**Densities of states near the Fermi level for a set of crystals of three elements**

Calculations with PW91 in SIESTA 5.4.2 gave the densities of states near the Fermi level of the 8 crystals of three elements in this table. The structures had been relaxed beforehand with a different method, LDA. Only the mean atomic mass is taken from the formula. The calculations do not supply it.

| crystal | structure | mean atomic mass (u) | DOS within 0.2 eV of the Fermi level (states/eV per atom) |
|---|---|---|---|
| Pt3IrMo4 | Pmm2 | 145.16 | 0.6 |
| CoCuAg | I4mm | 76.78 | 0.9 |
| TiNbCu4 | F-43m | 65.83 | 1.6 |
| TaNb3N4 | P3m1 | 64.46 | 0.6 |
| FeCoNi | Imm2 | 57.82 | 1.0 |
| TiSiGe | Fdd2 | 49.53 | 0.3 |
| CaMnO3 | cubic perovskite | 28.60 | 0.2 |
| Al3AsN4 | P-43m | 26.49 | 0.2 |

Crystals with a higher density of states near the Fermi level mostly have a higher mean atomic mass. Compare FeCoNi and Pt3IrMo4: FeCoNi has the higher density of states near the Fermi level (1.0 states/eV per atom, 0.6 states/eV per atom), but the lower mean atomic mass (57.82 u, 145.16 u).